### The mean nearest-neighbour distance and net spin moment per atom of crystals that contain gadolinium

The table below lists the mean nearest-neighbour distance and net spin moment per atom of 10 crystals that contain gadolinium, as calculated with PBE in VASP. The mean atomic mass follows from the formula of each crystal and is not among the calculated results.

```
crystal                mean atomic mass (u)  mean nearest-neighbour distance (Å)  net moment per atom (μB)
GdCu (CsCl type)                        110                                3.042                       3.6
GdMgHgPt (F-43m)                        144                                3.030                       1.8
LaGdPd2Sb4 (P4mm)                       125                                2.980                       0.9
Gd3AlGe (Pm-3m)                         114                                2.954                       4.3
GdPtBi (half-Heusler)                   187                                2.940                       2.3
GdY2Fe9 (R3m)                            70                                2.583                       2.0
GdScO3 (P3m1)                            50                                2.179                       1.4
Gd2Sn2O7 (Fd-3m)                         60                                2.142                       1.3
GdCo4B4 (P4_2/nmc)                       48                                2.007                       0.8
GdAlGa2O6 (Cm)                           42                                1.918                       0.7
```

By and large, mean nearest-neighbour distance and net spin moment per atom rise together in this table, with a larger mean nearest-neighbour distance usually meaning a larger net spin moment per atom. An exception is LaGdPd2Sb4: its mean nearest-neighbour distance is larger than that of GdY2Fe9 (2.980 Å against 2.583 Å), yet its net spin moment per atom is smaller (0.9 μB against 2.0 μB). The comparison of GdMgHgPt with Gd3AlGe provides a further case. For GdMgHgPt the mean nearest-neighbour distance is 3.030 Å, which is larger than the 2.954 Å found for Gd3AlGe, and yet the net spin moment per atom of GdMgHgPt, at 1.8 μB, is smaller than that of Gd3AlGe, at 4.3 μB. The largest net spin moment per atom in the table belongs to Gd3AlGe, at 4.3 μB, and the smallest to GdAlGa2O6, at 0.7 μB. A similar mean nearest-neighbour distance does not mean a similar net spin moment per atom. For Gd3AlGe the values are 2.954 Å and 4.3 μB, for GdPtBi they are 2.940 Å and 2.3 μB. If we separate the 3 crystals that contain oxygen from the rest, we find a mean net spin moment per atom of 1.1 μB for them and of 2.2 μB for the others.